What follows is a set of 8 crystals that contain selenium, with the density, effective electron mass and minimum direct gap of each worked out by calculation with r2SCAN in VASP.

| crystal | structure | density (g/cm³) | electron mass (mₑ) | minimum direct gap (eV) |
|---|---|---|---|---|
| K3NaSe2O6 | P-3 | 3.190 | 1.33 | 5.10 |
| SrSe2 | I4/mmm | 4.401 | 0.49 | 1.17 |
| AlAuSeS | Cc | 6.017 | 0.47 | 2.33 |
| Rb2Se | antifluorite | 3.179 | 0.33 | 2.51 |
| Mg4TeSeS2 | Cm | 2.943 | 0.27 | 2.59 |
| PbSe | P6_3/mmc | 6.636 | 0.24 | 1.47 |
| Zn5TeSe3S | Imm2 | 5.187 | 0.14 | 1.60 |
| Zn2Hg3Se2S3 | Cm | 6.682 | 0.06 | 0.38 |

The density spans the range from 2.943 g/cm³ for Mg4TeSeS2 to 6.682 g/cm³ for Zn2Hg3Se2S3. On the whole, crystals with a larger minimum direct gap have a lower density, though the rule is not strict. One pair that breaks the pattern is AlAuSeS and SrSe2. Although AlAuSeS has a larger minimum direct gap (2.33 eV, compared with 1.17 eV for SrSe2), its density is higher (6.017 g/cm³, compared with 4.401 g/cm³).